The table below covers 9 crystals that contain fluorine. The band gap and formation energy in it were calculated with r2SCAN, using VASP. You get the mean atomic mass straight from the formula, so it isn't a calculated result.

| crystal | structure | band gap (eV) | formation energy (eV/atom) | mean atomic mass (u) |
|---|---|---|---|---|
| RbAlF4 | P4/mbm | 8.199 | -3.679 | 31.4 |
| RbF | zinc blende | 5.343 | -2.770 | 52.2 |
| ZrNF | half-Heusler | 3.651 | -2.655 | 41.4 |
| CdF2 | fluorite | 3.719 | -2.494 | 50.1 |
| Nb4TlO5F | P4/mmm | 0.000 | -2.380 | 61.4 |
| HgF2 | fluorite | 1.436 | -1.609 | 79.5 |
| CuF | wurtzite | 0.349 | -1.104 | 41.3 |
| Ag3SF2 | Immm | 0.000 | -0.859 | 65.6 |
| HgHF | P4/nmm | 0.000 | -0.403 | 73.5 |

Now compare band gap with formation energy: crystals with a larger band gap mostly have a lower formation energy. If you compare CuF with Nb4TlO5F, it goes against the trend. CuF has the larger band gap (0.349 eV against 0.000 eV), and still its formation energy (-1.104 eV/atom) is higher than that of Nb4TlO5F (-2.380 eV/atom).